Minimum optical phonon frequency, bulk modulus and Poisson's ratio of crystals of three elements

We begin with a table of 6 crystals of three elements and their minimum optical phonon frequency, bulk modulus and Poisson's ratio. The values come from calculations with PET-OMat-S, carried out in UPET. The mean atomic mass follows from the formula alone, so it is not among the calculated results.

```
crystal            mean atomic mass (u)  min. optical phonon at Γ (cm⁻¹)  bulk modulus (GPa)  Poisson's ratio
Cu2TeSe (P-6m2)                   83.42                             84.8                79.3            0.443
MgAlAg2 (Heusler)                 66.76                             89.7                77.9            0.352
Ir4SiGe3 (Pm)                    126.86                             76.2               182.4            0.323
CoNi2Pt (C2/m)                    92.85                            120.0               179.3            0.276
Fe2Co3Pd3 (P4mm)                  75.97                            110.8               133.4            0.273
YSc4N5 (R-3m)                     33.88                            109.3               183.9            0.196
```

The bulk modulus ranges from 77.9 GPa for MgAlAg2 to 183.9 GPa for YSc4N5. There is a tendency in the table for the bulk modulus to be lower where the Poisson's ratio is higher. An exception is Ir4SiGe3. Its Poisson's ratio (0.323) is higher than that of Fe2Co3Pd3 (0.273), while its bulk modulus (182.4 GPa) is higher than that of Fe2Co3Pd3 (133.4 GPa). The Poisson's ratio is almost the same for CoNi2Pt and Fe2Co3Pd3, at 0.276 and 0.273. Their bulk moduli, 179.3 GPa and 133.4 GPa, differ clearly.